Electron affinity, ionisation energy and band gap of sheets that contain selenium

This entry collects calculated values of the electron affinity, ionisation energy and band gap for 7 sheets that contain selenium. All calculations were carried out in the unnamed plane-wave code at the r2SCAN+rVV10 level. The crystal structures had been relaxed with PBE+D3(BJ) before these calculations were performed.

<table>
<tr><th>crystal</th><th>form</th><th>electron affinity (eV)</th><th>ionisation energy (eV)</th><th>band gap (eV)</th></tr>
<tr><td>Ga3SeS2</td><td>2 layers</td><td>3.820</td><td>6.0</td><td>2.20</td></tr>
<tr><td>BiSbTe2Se</td><td>2 layers</td><td>4.438</td><td>5.1</td><td>0.69</td></tr>
<tr><td>Zr3HfSe8</td><td>3 layers</td><td>5.300</td><td>5.8</td><td>0.53</td></tr>
<tr><td>Ga3Te2Se</td><td>2 layers</td><td>3.662</td><td>5.3</td><td>1.61</td></tr>
<tr><td>InSe</td><td>2 layers</td><td>4.509</td><td>5.9</td><td>1.42</td></tr>
<tr><td>Sb2Se3</td><td>2 layers</td><td>4.214</td><td>5.2</td><td>0.94</td></tr>
<tr><td>Re3Se4Cl</td><td>single layer</td><td>5.293</td><td>6.6</td><td>1.32</td></tr>
</table>

For most pairs of crystals in the table, the one with the larger band gap has the smaller electron affinity. An exception is InSe compared with Sb2Se3: its band gap is larger, 1.42 eV against 0.94 eV, yet its electron affinity, 4.509 eV, is larger than the 4.214 eV of Sb2Se3. Among the crystals listed, Ga3SeS2 has the largest band gap, at 2.20 eV, and Zr3HfSe8 the smallest, at 0.53 eV.